Degree of spin polarisation near the Fermi level, density of states near the Fermi level and net spin moment per atom of crystals that contain tungsten

The table below lists the degree of spin polarisation near the Fermi level, density of states near the Fermi level and net spin moment per atom of 10 crystals that contain tungsten, calculated with r2SCAN in VASP. Structural relaxation was done beforehand, with PBEsol. Note the mean atomic mass column: it comes straight from the formula rather than from the calculations.

| crystal | degree of spin polarisation (%) | DOS within 0.2 eV of the Fermi level (states/eV per atom) | net moment per atom (μB) | mean atomic mass (u) |
|---|---|---|---|---|
| VWO5 (Amm2) | 84.8 | 0.212 | 0.128 | 45.0 |
| CrW2CN2 (Imm2) | 29.2 | 0.364 | 0.454 | 76.6 |
| VW4N5 (I4/m) | 54.6 | 0.438 | 0.237 | 85.6 |
| Fe7W (Im-3m) | 16.7 | 0.491 | 1.884 | 71.8 |
| Co5IrW2 (Amm2) | 14.7 | 0.528 | 0.389 | 106.8 |
| Fe3W (Cu3Au type) | 67.6 | 0.569 | 0.966 | 87.8 |
| TiCo4W (F-43m) | 12.4 | 0.722 | 1.084 | 77.9 |
| Ti3W4 (I4mm) | 6.9 | 0.807 | 0.336 | 125.6 |
| NbCo4W (F-43m) | 15.7 | 1.028 | 1.122 | 85.4 |
| Mn2AlW (Heusler) | 9.5 | 1.192 | 0.926 | 80.2 |

Of the crystals in the table, Mn2AlW has the highest density of states near the Fermi level (1.192 states/eV per atom) and VWO5 the lowest density of states near the Fermi level (0.212 states/eV per atom). The degree of spin polarisation near the Fermi level and the density of states near the Fermi level broadly move in opposite directions. A crystal with a higher degree of spin polarisation near the Fermi level will usually have a lower density of states near the Fermi level, though not always. The trend does not hold everywhere. Compare Fe3W and CrW2CN2, with a degree of spin polarisation near the Fermi level of 67.6 % and 29.2 % respectively. Although Fe3W has the higher degree of spin polarisation near the Fermi level, its density of states near the Fermi level of 0.569 states/eV per atom is higher than the 0.364 states/eV per atom found for CrW2CN2.